**Minimum direct gaps for a set of crystals of space group Pmm2**

For 10 crystals of space group Pmm2, the minimum direct gaps were calculated with vdW-DF-cx using SIESTA 5.4.2. The results are given in the table. All crystal structures were relaxed beforehand with PBEsol. Unlike the other columns, the mean atomic mass was derived from the formula.

```
crystal     minimum direct gap (eV)  mean atomic mass (u)
Ba2SrZr3O9                     3.42                 52.00
KLaTi2O6                       2.13                 36.97
Ba2SrHf3O9                     3.81                 69.45
BaHf2PbO6                      3.68                 79.75
Sr2ZrTiO6                      2.89                 41.03
Sr2ZrHfO6                      3.78                 54.09
BaSrZr2O6                      3.47                 50.34
KLaZr2O6                       3.43                 45.64
KLaHf2O6                       3.72                 63.10
Sr2ZrSnO6                      2.84                 48.12
```

With 3.81 eV, the minimum direct gap of Ba2SrHf3O9 is the largest in the set. With 2.13 eV, that of KLaTi2O6 is the smallest. The mean atomic mass tends to increase with the minimum direct gap: crystals whose minimum direct gap is larger mostly have a higher mean atomic mass. Although the minimum direct gap of Sr2ZrHfO6 (3.78 eV) is larger than that of BaHf2PbO6 (3.68 eV), the mean atomic mass of Sr2ZrHfO6 (54.09 u) is lower than that of BaHf2PbO6 (79.75 u).